The following table covers 6 point defects in crystals that contain selenium and gives their outward shift of the neighbours, maximum shift of a host atom and density of states near the Fermi level as calculated with r2SCAN in VASP.

```
crystal   crystal structure                                             defect  mean outward shift of neighbours (Å)  max. shift of a host atom (Å)  DOS within 0.4 eV of the Fermi level (states/eV per atom)
ThSbSe               P4/nmm                       Se vacancy, cell of 23 atoms                                  0.03                          0.073                                                        0.5
TlNi2Se2             I4/mmm                Se-on-Ni antisite, cell of 25 atoms                                  0.48                          0.762                                                        0.7
NiSe              NiAs type                Ni-on-Se antisite, cell of 32 atoms                                  0.00                          0.110                                                        0.8
PdSe2                  Pa-3                       Pd vacancy, cell of 23 atoms                                  0.05                          0.066                                                        0.6
Ta4GaSe8              F-43m  Ga-on-Se antisite (3-fold site), cell of 26 atoms                                 -0.21                          0.258                                                        0.3
In2TeSe                R-3m                       Te vacancy, cell of 27 atoms                                 -0.36                          0.394                                                        0.3
```

The table shows no clear relation between the maximum shift of a host atom and the outward shift of the neighbours. The maximum shift of a host atom ranges from 0.066 Å for the Pd vacancy in PdSe2 up to 0.762 Å for the Se-on-Ni antisite in TlNi2Se2.